The mean nearest-neighbour distance and effective hole mass given here for 14 crystals that contain potassium come from r2SCAN calculations in the unnamed plane-wave code.

| crystal | mean nearest-neighbour distance (Å) | hole mass (mₑ) |
|---|---|---|
| KGeI3 (R3m) | 2.933 | 0.2 |
| KLuMgH6 (P3m1) | 2.008 | 0.4 |
| K5Sr2Sb3 (I4/mmm) | 3.543 | 0.7 |
| K2GaInS4 (I-4) | 2.525 | 0.8 |
| K3PSe2S2 (Fmm2) | 2.501 | 1.3 |
| K2La2Si3O10 (I4/mmm) | 1.936 | 1.3 |
| K4ICl3 (Pm-3m) | 3.277 | 1.4 |
| KScHf2O6 (Amm2) | 2.084 | 1.8 |
| K2TeCl6 (Fm-3m) | 2.778 | 1.8 |
| KHf2FeO6 (Amm2) | 2.065 | 1.8 |
| K3MoBr6 (Fm-3m) | 2.920 | 2.4 |
| K2WO4 (C2/m) | 2.037 | 3.1 |
| CsK3Na4Se4 (P-43m) | 3.178 | 3.4 |
| K7LiO4 (P-43m) | 2.656 | 4.1 |

No clear link between effective hole mass and mean nearest-neighbour distance appears here. K5Sr2Sb3 has the largest mean nearest-neighbour distance in the table (3.543 Å), K2La2Si3O10 the smallest mean nearest-neighbour distance (1.936 Å).